### Films that contain lead and their calculated band gap and electron affinity

Calculated band gap and electron affinity for 12 films that contain lead are given in the table. The calculations used WC as implemented in GPAW 26.7.0. The geometries used here come from an earlier relaxation with r2SCAN.

| crystal | crystal structure | film | band gap (eV) | electron affinity (eV) |
|---|---|---|---|---|
| PbS(001) | rock salt | 6.0 Å | 1.7 | 2.9 |
| GePb3C2(11-20) | P3m1 | 5.9 Å | 0.4 | 3.6 |
| CdPb2S3(100) | Immm | 8.0 Å | 1.3 | 3.4 |
| ZnPbS2(11-20) | R3m | 7.8 Å | 1.7 | 3.5 |
| GePb2C(11-20) | R3m | 4.0 Å | 0.5 | 3.9 |
| PbSbS2Br(100) | C2/m | 13.7 Å | 1.0 | 4.2 |
| MgPbSe2(11-20) | R-3m | 6.1 Å | 0.2 | 4.3 |
| CdPbAsP(010) | Cc | 12.9 Å | 0.3 | 4.6 |
| Pb2SeS(100) | P4/nmm | 6.4 Å | 0.7 | 3.8 |
| PbSO3(010) | P2_1/m | 8.0 Å | 2.4 | 3.3 |
| Pb4Te3S(100) | C2/m | 21.8 Å | 0.7 | 4.4 |
| PbSe(001) | rock salt | 9.2 Å | 0.8 | 3.7 |

At the upper end of the electron affinity values is CdPbAsP(010) with 4.6 eV. At the lower end is PbS(001) with 2.9 eV. As a rule, though not without exceptions, a larger band gap goes together with a smaller electron affinity in this table. Compare PbSbS2Br(100) with GePb3C2(11-20). The band gap is 1.0 eV for PbSbS2Br(100) and 0.4 eV for GePb3C2(11-20), so it is larger for PbSbS2Br(100), yet the electron affinity of PbSbS2Br(100), 4.2 eV, is larger than the 3.6 eV of GePb3C2(11-20).